This section reports calculated formation energy and volume per atom for 14 crystals of space group R-3m. All values come from PBE calculations carried out in VASP.

| crystal | formation energy (eV/atom) | volume per atom (Å³) |
|---|---|---|
| SmMn2Pd9 | -0.236 | 17.5 |
| Hf2Ti3C5 | -0.896 | 11.2 |
| TbNi5Hg | -0.236 | 14.4 |
| In2Ni3Cu3 | -0.005 | 13.7 |
| Sn8Sb4Br3Cl | -0.287 | 31.9 |
| Y2Fe17C3 | -0.085 | 12.2 |
| Nb7Co6 | -0.197 | 14.3 |
| CuAu4 | -0.005 | 16.9 |
| BaMgF4 | -3.474 | 15.5 |
| Ti3Si3N8 | -1.003 | 9.8 |
| Mn3Fe5Pt2 | 0.072 | 12.5 |
| LiSbTe2 | -0.446 | 28.7 |
| Ca2Hg3Ge | -0.297 | 25.3 |
| LiCoO2 | -1.515 | 8.2 |

In this table the volume per atom and the formation energy vary without any obvious connection to one another. At 0.072 eV/atom, the formation energy of Mn3Fe5Pt2 exceeds that of every other entry, and at -3.474 eV/atom, the formation energy of BaMgF4 is below all the rest.